Below you'll find 12 films that contain nitrogen with their density of states near the Fermi level, surface energy and work function. These are calculated values. The method was PBEsol, run in SIESTA 5.4.2.

```
crystal          crystal structure    film  DOS within 0.2 eV of the Fermi level (states/eV per atom)  surface energy (J/m²)  work function (eV)
Nb2CN(11-20)                  R-3m   9.4 Å                                                      0.487                    3.0               3.492
ZrTiNbN3(11-20)               P3m1   9.3 Å                                                      0.426                    2.8               2.739
Ti4VCN4(001)                  Immm  22.3 Å                                                      0.426                    3.2               3.160
Zr2CN(100)                  P4/nmm   4.9 Å                                                      0.544                    3.5               2.755
Zr4CN3(010)                   C2/m   6.5 Å                                                      0.457                    3.2               2.732
Zr2HfN3(10-10)               P-3m1   5.5 Å                                                      0.476                    3.0               3.388
Zr2N(100)                   rutile  10.7 Å                                                      0.907                    2.7               2.614
WMoN(11-20)                    R3m   7.2 Å                                                      0.796                    3.4               3.963
ZrTiN(100)                    Cmmm   3.5 Å                                                      0.706                    2.4               3.225
VMoN2(11-20)                 P-6m2   4.2 Å                                                      0.594                    3.0               3.802
TiN(001)                 rock salt  18.9 Å                                                      0.391                    1.6               2.875
MoN(10-10)                P6_3/mmc   4.9 Å                                                      0.498                    2.3               4.428
```

In this set, the density of states near the Fermi level doesn't follow the surface energy in any clear direction. Split the table by whether the crystals contain carbon. The 4 that do average 3.2 J/m² in surface energy, the others 2.6 J/m².